**Crystals that contain rhodium: computed density and degree of spin polarisation near the Fermi level**

We calculate the density and degree of spin polarisation near the Fermi level of 15 crystals that contain rhodium with PBE, using Quantum ESPRESSO 7.5, and collect the results in the table below. Calculations with PBE usually give slightly larger volumes than measurements, and hence slightly lower densities.

| crystal | density (g/cm³) | degree of spin polarisation (%) |
|---|---|---|
| Fe5Rh4Ir (P4/m) | 10.75 | 77.5 |
| Fe5NiRh4 (P4/m) | 9.41 | 81.0 |
| Al2CoRh (P4/mmm) | 7.11 | 25.2 |
| FeNi2Rh (Pmm2) | 9.46 | 12.0 |
| NiRh7 (Im-3m) | 11.42 | 26.7 |
| Co2NiRh (P3m1) | 9.72 | 52.6 |
| Al4Fe2CoRh (P4/mmm) | 6.48 | 64.3 |
| Co2NiRh (Pmm2) | 9.75 | 46.4 |
| Co3Rh (R-3m) | 9.71 | 58.5 |
| FeRh (CsCl type) | 9.68 | 80.1 |
| NiRh2Sn (Heusler) | 10.71 | 74.4 |
| Fe5CoRh4 (P4/m) | 9.44 | 76.6 |
| CuRh (WC type) | 10.40 | 21.2 |
| Al4CoCu2Rh (P4/mmm) | 6.37 | 17.0 |
| CoRh (P-3m1) | 10.55 | 22.7 |

The density does not follow the degree of spin polarisation near the Fermi level in any clear way across these crystals. NiRh7 gives the highest density, 11.42 g/cm³. At the other end, Al4CoCu2Rh gives 6.37 g/cm³.